Ionisation energy, electron affinity, minimum direct gap and surface energy of films that contain strontium

For 11 films that contain strontium, the ionisation energy, electron affinity, minimum direct gap and surface energy were calculated with PBE, using Quantum ESPRESSO. The values are given in the table below.

```
crystal         crystal structure    film  ionisation energy (eV)  electron affinity (eV)  minimum direct gap (eV)  surface energy (J/m²)
Ba3SrBi2(100)                Immm   5.3 Å                    2.13                     1.9                     0.22                    0.3
SrMg2N2(11-20)              P-3m1   3.6 Å                    3.13                     2.6                     0.50                    1.2
SrCd2P2(0001)               P-3m1   7.3 Å                    4.20                     3.5                     0.69                    0.4
Sr2SO(11-20)                 R-3m   7.9 Å                    4.21                     2.0                     2.24                    0.6
Sr2HfO4(010)                 Pbam  15.5 Å                    4.33                     1.5                     2.84                    1.1
Sr2ClF3(11-20)                R3m   6.3 Å                    6.13                     1.4                     4.72                    0.5
Sr2TiSnO6(100)               I4/m  11.3 Å                    6.21                     3.6                     2.70                    0.9
SrPbF4(11-20)                R-3m   8.4 Å                    6.37                     1.4                     4.96                    0.3
SrBr2(100)                   Pnma  17.3 Å                    6.77                     2.3                     4.43                    0.1
SrF2(111)                fluorite  10.1 Å                    7.68                     1.4                     6.43                    0.3
SrCa2F6(110)                 Immm  13.0 Å                    7.86                     1.4                     6.51                    0.3
```

The ionisation energy ranges from 2.13 eV for Ba3SrBi2(100) to 7.86 eV for SrCa2F6(110). Crystals with a higher ionisation energy mostly have a larger minimum direct gap as well.

An exception is found in Sr2TiSnO6(100) and Sr2HfO4(010): Sr2TiSnO6(100) has the higher ionisation energy of the two (6.21 eV against 4.33 eV), yet its minimum direct gap is smaller than that of Sr2HfO4(010) (2.70 eV against 2.84 eV). Averaged over the 4 crystals that contain fluorine, the ionisation energy is 7.01 eV, and averaged over the others, 4.43 eV.